**Data: formation energy, static permittivity, lattice parameter a and refractive index of crystals of space group P2_1**

The following 9 crystals of space group P2_1 are listed with their formation energy, static permittivity, lattice parameter a and refractive index, as calculated in VASP with PBEsol.

| crystal | formation energy (eV/atom) | static relative permittivity | a (Å) | long-wavelength refractive index |
|---|---|---|---|---|
| ZrHfO4 | -3.628 | 18.92 | 5.10 | 2.259 |
| YNbO4 | -3.222 | 24.98 | 5.16 | 2.384 |
| ZrNbNO3 | -2.691 | 24.08 | 5.04 | 2.718 |
| TiNbNO3 | -2.500 | 28.78 | 4.88 | 3.006 |
| SiGeO4 | -2.283 | 4.83 | 5.00 | 1.607 |
| NbInS2O2 | -1.500 | 22.60 | 5.75 | 3.046 |
| YAlGaN3 | -1.233 | 13.19 | 5.81 | 2.423 |
| SiGeN2O | -1.219 | 6.84 | 5.37 | 1.927 |
| AlNO4 | -1.113 | 6.28 | 4.44 | 1.654 |

As a tendency, static permittivity is higher in crystals whose refractive index is higher. The tendency does not hold for NbInS2O2 and YNbO4. Although the refractive index of NbInS2O2 (3.046) is higher than that of YNbO4 (2.384), its static permittivity (22.60) is lower than that of YNbO4 (24.98). The refractive index of YNbO4 (2.384) is close to that of YAlGaN3 (2.423). Their static permittivities differ clearly: 24.98 against 13.19.